Listed below are 9 crystals that contain lithium with their mean nearest-neighbour distance, density and formation energy, all calculated with MACE-MPA-0 using MACE.

```
crystal      structure  mean nearest-neighbour distance (Å)  density (g/cm³)  formation energy (eV/atom)
LiAl2FeNi2          Pm                               2.4454            5.423                       −0.33
LiInO2        I4_1/amd                               2.1972            5.623                       −1.85
CaLi9Co2        P6/mmm                               2.6770            1.694                        0.22
LiCuO             Cmme                               1.8482            3.685                       −1.14
Li2VSe2          P-4m2                               2.5480            3.462                       −0.81
KLiTi4O8         F-43m                               2.0524            3.578                       −2.82
SrLi2Ta2Se7     I4/mmm                               2.6125            6.016                       −0.92
KNa2LiO2          I4mm                               2.1475            1.989                       −1.34
KLi2AuO2          Imm2                               2.0749            4.805                       −1.06
```

Of all entries, CaLi9Co2 has the highest formation energy (0.22 eV/atom) and KLiTi4O8 the lowest formation energy (−2.82 eV/atom). In general, the formation energy is higher where the mean nearest-neighbour distance is larger. LiInO2 and LiCuO are one exception to this tendency: LiInO2 has the larger mean nearest-neighbour distance (2.1972 Å against 1.8482 Å), yet its formation energy is lower (−1.85 eV/atom against −1.14 eV/atom). For the 5 crystals that contain oxygen, the mean formation energy is −1.64 eV/atom, against −0.46 eV/atom for the rest.